**Volume per atom and minimum optical phonon frequency for a set of crystals of space group P4/mmm**

So far, 8 crystals of space group P4/mmm have been calculated with MACE-MPA-0 in MACE 0.3.16, and their volume per atom and minimum optical phonon frequency are listed in the table.

| crystal | volume per atom (Å³) | min. optical phonon at Γ (cm⁻¹) |
|---|---|---|
| ScCrGa2 | 16.6 | 115 |
| HfZn5Ni | 16.0 | 77 |
| La2VAlO6 | 11.7 | 39 |
| Ru2Si5 | 14.9 | -26 |
| Sr2TlAgO4 | 19.7 | -120 |
| KYHf2O6 | 13.7 | -154 |
| MgNbC2 | 11.4 | -192 |
| ZrHfO4 | 11.2 | -200 |

Where the minimum optical phonon frequency is higher, the volume per atom is usually larger too. For HfZn5Ni and Sr2TlAgO4, things go the other way: HfZn5Ni leads in minimum optical phonon frequency with 77 cm⁻¹ against -120 cm⁻¹, but its volume per atom is smaller, at 16.0 Å³ compared with 19.7 Å³. Ranked by minimum optical phonon frequency, ScCrGa2 stands at the top with 115 cm⁻¹ and ZrHfO4 at the bottom with -200 cm⁻¹. In the phonon table, negative frequencies stand for imaginary ones. Where they appear, the structure is not stable in this form.